## A look at the density, formation energy and volume per atom of crystals that contain boron

Using VASP and PBEsol, I worked out the density, formation energy and volume per atom of 7 crystals that contain boron. The results are gathered in the table. The mean atomic mass is not a result of the calculations. I read it off the formula.

```
crystal,structure,density (g/cm³),formation energy (eV/atom),mean atomic mass (u),volume per atom (Å³)
Al4GaB3P8,Cm,2.818,-0.26,28.62,16.86
B4C3,R-3m,3.002,0.22,11.32,6.26
Mg3TiB8,P6/mmm,3.145,-0.33,17.27,9.12
In4B4Sb5As3,Pmm2,5.934,0.35,83.51,23.37
NbB2,R-3m,6.524,-0.69,38.18,9.72
TaBC2,P6_3mc,8.682,0.54,53.95,10.32
In2WB2,Imm2,9.381,0.50,87.02,15.40
```

I see a general tendency for the mean atomic mass to be higher when the volume per atom is larger. It is a tendency, not a law. The rule does not hold for Al4GaB3P8 compared with TaBC2. Its volume per atom is larger (16.86 Å³ versus 10.32 Å³), but its mean atomic mass is lower (28.62 u versus 53.95 u). If I sort the table by volume per atom, In4B4Sb5As3 comes out on top at 23.37 Å³ and B4C3 at the bottom at 6.26 Å³.